## Crystals of space group I4/m compared by minimum direct gaps

The minimum direct gaps of 8 crystals of space group I4/m were calculated with AM05 in VASP and are gathered in the table that follows. Before these calculations, each structure was relaxed with PBEsol. The mean atomic mass needs no calculation of this kind, since it is fixed by the formula of each crystal.

| crystal | minimum direct gap (eV) | mean atomic mass (u) |
|---|---|---|
| Sr2LaNbO6 | 3.315 | 50 |
| Sr2ScNbO6 | 3.103 | 41 |
| Sr2NbAlO6 | 3.098 | 39 |
| Ba2HfPbO6 | 2.252 | 76 |
| Ba2ZrPbO6 | 2.196 | 67 |
| Sr2NbBiO6 | 2.141 | 57 |
| Sc4InN5 | 1.428 | 36 |
| Sr2NbSbO6 | 1.180 | 49 |

No consistent pattern links the mean atomic mass to the minimum direct gap among these crystals.